Maximum zone-centre phonon frequency without LO shift, formation energy, elastic constant C11 and bulk modulus across crystals that contain indium

The table below lists the maximum zone-centre phonon frequency without LO shift, formation energy, elastic constant C11 and bulk modulus of 10 crystals that contain indium, calculated with LDA in CP2K 2026.2.

```
crystal            max. phonon at Γ, no LO shift (cm⁻¹)  formation energy (eV/atom)  C11 (GPa)  bulk modulus (GPa)
In3AsPN (P3m1)                                      500                     −0.0291        114                76.5
AlIn2Sb2P (I-4m2)                                   333                     −0.1484        101                56.4
AlIn2AsP2 (I-4m2)                                   402                     −0.3313        129                72.4
AlGaInP3 (P3m1)                                     444                     −0.3992        148                81.8
GaInSe2 (P4/mmm)                                    169                     −0.4248        103                68.3
Al2InAs2N (I-4m2)                                   442                     −0.4480        155                87.4
GaInN2 (P-4m2)                                      627                     −0.4530        294               167.6
GaInSe2 (R3m)                                       271                     −0.5054         84                30.2
In4Se3S (P3m1)                                      269                     −0.5247         73                30.3
AlInO3 (R3c)                                        688                     −2.5554        394               185.6
```

The elastic constant C11 ranges from 73 GPa for In4Se3S to 394 GPa for AlInO3. There is a broad tendency for the elastic constant C11 to follow the bulk modulus, so that a higher bulk modulus mostly comes with a higher elastic constant C11. Compare In3AsPN with AlIn2AsP2. The former has the higher bulk modulus, 76.5 GPa against 72.4 GPa, but its elastic constant C11 is lower, 114 GPa against 129 GPa. Averaged over the 3 crystals that contain selenium, the elastic constant C11 is 87 GPa, against 191 GPa for the rest.